### Results for crystals of space group I4/mmm: Fermi velocity and shear modulus

Calculations with PBEsol in Quantum ESPRESSO give the Fermi velocity and shear modulus of 7 crystals of space group I4/mmm, collected in the table. The column of mean atomic mass is derived from the formula alone.

| crystal | mean atomic mass (u) | mean Fermi velocity (×10⁵ m/s) | shear modulus (GPa) |
|---|---|---|---|
| HfAl3 | 65 | 6.494 | 89.76 |
| NbAl3 | 43 | 2.938 | 111.03 |
| Rb | 85 | 7.350 | 0.96 |
| In | 115 | 15.181 | 4.44 |
| InAu2 | 170 | 11.083 | 19.29 |
| TaAl3 | 65 | 3.522 | 110.13 |
| VAl3 | 33 | 2.167 | 105.35 |

Among these crystals, the shear modulus of NbAl3 is highest, at 111.03 GPa. That of Rb is lowest, at 0.96 GPa. In most cases, the Fermi velocity is lower where the shear modulus is higher. The trend does not hold for NbAl3 and VAl3. Although the shear modulus of NbAl3 is higher (111.03 GPa versus 105.35 GPa), its Fermi velocity, 2.938 ×10⁵ m/s, is higher than that of VAl3, 2.167 ×10⁵ m/s. For the 4 crystals that contain aluminium, the shear modulus averages 104.07 GPa, compared with 8.23 GPa for the rest. The shear modulus shows no steady trend as one element descends its group: VAl3 105.35 GPa, NbAl3 111.03 GPa, TaAl3 110.13 GPa.